### Density of states near the Fermi level, elastic constant C33 and mean nearest-neighbour distance for crystals that contain silver

The following density of states near the Fermi level, elastic constant C33 and mean nearest-neighbour distance of 12 crystals that contain silver come from calculations I ran in SIESTA with PBEsol. Unlike the other columns, the mean atomic mass is fixed by the formula.

<table>
<tr><th>crystal</th><th>structure</th><th>DOS within 0.2 eV of the Fermi level (states/eV per atom)</th><th>C33 (GPa)</th><th>mean atomic mass (u)</th><th>mean nearest-neighbour distance (Å)</th></tr>
<tr><td>Ag2I3</td><td>R-3c</td><td>1.06</td><td>37</td><td>119.29</td><td>2.9357</td></tr>
<tr><td>LiAg2</td><td>P-3m1</td><td>0.27</td><td>125</td><td>74.23</td><td>2.7336</td></tr>
<tr><td>Hf2CdAg</td><td>P4mm</td><td>0.37</td><td>141</td><td>144.31</td><td>2.9388</td></tr>
<tr><td>CuAg</td><td>P4/mmm</td><td>0.28</td><td>156</td><td>85.71</td><td>2.6911</td></tr>
<tr><td>AgAu2Sn</td><td>P4/mmm</td><td>0.27</td><td>159</td><td>155.13</td><td>2.8841</td></tr>
<tr><td>Al3Ag</td><td>I4/mmm</td><td>0.34</td><td>167</td><td>47.20</td><td>2.8515</td></tr>
<tr><td>ZnAg3</td><td>R-3m</td><td>0.25</td><td>197</td><td>97.25</td><td>2.7583</td></tr>
<tr><td>NiCu2Ag</td><td>I-4m2</td><td>0.49</td><td>201</td><td>73.41</td><td>2.5984</td></tr>
<tr><td>AlCuAg</td><td>P3m1</td><td>0.30</td><td>237</td><td>66.13</td><td>2.6086</td></tr>
<tr><td>AgAuO</td><td>P4/mmm</td><td>0.23</td><td>243</td><td>106.95</td><td>2.2331</td></tr>
<tr><td>AgRu3</td><td>P4/mmm</td><td>1.30</td><td>319</td><td>102.77</td><td>2.6474</td></tr>
<tr><td>LiAgO</td><td>P4/mmm</td><td>0.13</td><td>367</td><td>43.60</td><td>2.0729</td></tr>
</table>

As a rule, a larger mean nearest-neighbour distance goes with a lower elastic constant C33 here, with some exceptions. The tendency does not hold for AgAu2Sn and LiAg2. Although AgAu2Sn has the larger mean nearest-neighbour distance, 2.8841 Å compared with 2.7336 Å, its elastic constant C33 of 159 GPa is higher than the 125 GPa of LiAg2. I find the largest value of elastic constant C33 for LiAgO, 367 GPa, and the smallest for Ag2I3, 37 GPa.